### Table of volume per atom and minimum optical phonon frequency for crystals of two elements

Values of volume per atom and minimum optical phonon frequency for 10 crystals of two elements are given below. They were computed with the unnamed plane-wave code using HSE06.

| crystal | structure | volume per atom (Å³) | min. optical phonon at Γ (cm⁻¹) |
|---|---|---|---|
| NbAu2 | P6/mmm | 17.063 | 56 |
| Pt7Sn | Fm-3m | 15.661 | 65 |
| Y2Se3 | P-3m1 | 26.800 | 75 |
| V7Cu | I4/mmm | 12.904 | 93 |
| TaPt2 | I4/mmm | 16.048 | 114 |
| MoN | P6_3/mmc | 9.768 | 124 |
| Al3Ru2 | P-3m1 | 15.126 | 137 |
| InNi3 | I4/mmm | 12.634 | 155 |
| VB | Cmcm | 8.805 | 268 |
| V2Al | I4/mmm | 13.888 | 284 |

Of all entries, Y2Se3 has the largest volume per atom, at 26.800 Å³, and VB the smallest, at 8.805 Å³. The data show a general tendency for minimum optical phonon frequency to fall as volume per atom rises. V2Al and MoN do not follow this tendency. The volume per atom of V2Al is larger (13.888 Å³ vs. 9.768 Å³), yet its minimum optical phonon frequency is higher than that of MoN (284 cm⁻¹ vs. 124 cm⁻¹).